## Calculated outward shift of the neighbours and maximum shift of a host atom of magnesium vacancies

The table lists 8 magnesium vacancies with their outward shift of the neighbours and maximum shift of a host atom. All values were calculated with SevenNet-0+D3(BJ) in SevenNet.

```
crystal,crystal structure,defect,mean outward shift of neighbours (Å),max. shift of a host atom (Å)
MgMnO3,R-3,"Mg vacancy, cell of 39 atoms",0.1,0.17
Mg2TiGeO6,R3,"Mg vacancy (site 2 of 2), cell of 39 atoms",0.1,0.14
Mg2HgSeS2,P3m1,"Mg vacancy (next to 3 S and 1 Se), cell of 23 atoms",-0.1,0.38
Mg3Zn4O7,R3m,"Mg vacancy (site 2 of 3), cell of 41 atoms",0.3,0.33
MgZnO2,P3m1,"Mg vacancy (site 2 of 3), cell of 35 atoms",0.3,0.40
MgSiO3,C2/m,"Mg vacancy, cell of 29 atoms",0.0,0.24
Mg2TiO4,spinel,"Mg vacancy, cell of 27 atoms",0.1,0.14
Mg7ZnO8,Cmmm,"Mg vacancy (site 3 of 4), cell of 63 atoms",0.1,0.14
```

Here the maximum shift of a host atom and the outward shift of the neighbours seem unrelated. Neither tracks the other in a clear way.